Calculated distance to the site's neighbours, maximum gap near the Fermi level and change in volume per atom for point defects in crystals that contain iodine

Here I have collected distance to the site's neighbours, maximum gap near the Fermi level and change in volume per atom for 13 point defects in crystals that contain iodine. All values were calculated with r2SCAN+D3(BJ), using VASP.

```
crystal  crystal structure                                            defect  mean distance to neighbours (Å)  max. gap near the Fermi level (eV)  change in volume (%)
Bi2TeI                R-3m  25% Pb, −1.6% biaxial strain in the (0001) plane                           3.2387                                0.36                  -3.4
SbI3Cl8                P-1                                          11.1% Se                           2.4560                                0.45                   1.5
BiI                   C2/m                         S-doped, cell of 24 atoms                           2.6011                                0.65                  -2.7
NbI2O                   C2                                            25% Ta                           1.9407                                1.01                  -0.5
SbSeI                 Pnma                                          8.33% Te                           2.9606                                1.06                  -0.2
SbSI                  Pnma                        Ge-doped, cell of 24 atoms                           2.3687                                1.07                  -0.3
HfIN                  R-3m                        Zr-doped, cell of 24 atoms                           2.1787                                1.19                   0.3
BiSeI                 Pnma                         S-doped, cell of 24 atoms                           2.7863                                1.25                  -1.4
Ga2SnI6                 R3                        Bi-doped, cell of 36 atoms                           3.2779                                1.83                   0.0
AgIO4                I-42m                         S-doped, cell of 24 atoms                           1.4860                                1.96                  -5.1
BiSI                  Pnma                        Pb-doped, cell of 24 atoms                           2.8283                                2.05                  -0.3
SbI3                   R-3                                            25% Zn                           2.8527                                2.22                  -5.4
MgI2             CdI2 type                        Se-doped, cell of 27 atoms                           2.6462                                3.34                  -0.6
```

The maximum gap near the Fermi level is largest for Se-doped MgI2, with 3.34 eV, and smallest for Bi2TeI with 25% Pb, with 0.36 eV. Across these crystals, the maximum gap near the Fermi level does not follow the change in volume per atom in any obvious way.